**Crystals of two elements and their Fermi velocity and density of states near the Fermi level**

Below you'll find 10 crystals of two elements with their Fermi velocity and density of states near the Fermi level. These are calculated values. The method was rMS-RPBEl, run in VASP. Mean atomic mass needs no calculation here. The formula alone gives it.

```
crystal               mean Fermi velocity (×10⁵ m/s)  DOS within 0.2 eV of the Fermi level (states/eV per atom)  mean atomic mass (u)
YAs (CsCl type)                                 3.88                                                       0.47                    82
TiSi (CsCl type)                                2.57                                                       1.44                    38
TiSi2 (I4/mmm)                                  4.74                                                       0.71                    35
GeSn2 (fluorite)                                9.63                                                       0.40                   103
GdZn (CsCl type)                                4.18                                                       0.71                   111
Cu2Ge (antifluorite)                           10.59                                                       0.37                    67
Ag3Pt (I4/mmm)                                  8.95                                                       0.30                   130
FeNi3 (Cu3Au type)                              3.77                                                       0.64                    58
CdTe (rock salt)                                5.55                                                       0.46                   120
IrSi (CsCl type)                                3.25                                                       1.14                   110
```

Crystals with a higher Fermi velocity mostly have a lower density of states near the Fermi level. It is a tendency, not a strict rule. Compare TiSi2 with YAs. TiSi2 has the higher Fermi velocity of the two, 4.74 ×10⁵ m/s against 3.88 ×10⁵ m/s. Its density of states near the Fermi level is still higher, 0.71 states/eV per atom against 0.47 states/eV per atom. For Fermi velocity, Cu2Ge is at the top with 10.59 ×10⁵ m/s. TiSi is at the bottom with 2.57 ×10⁵ m/s.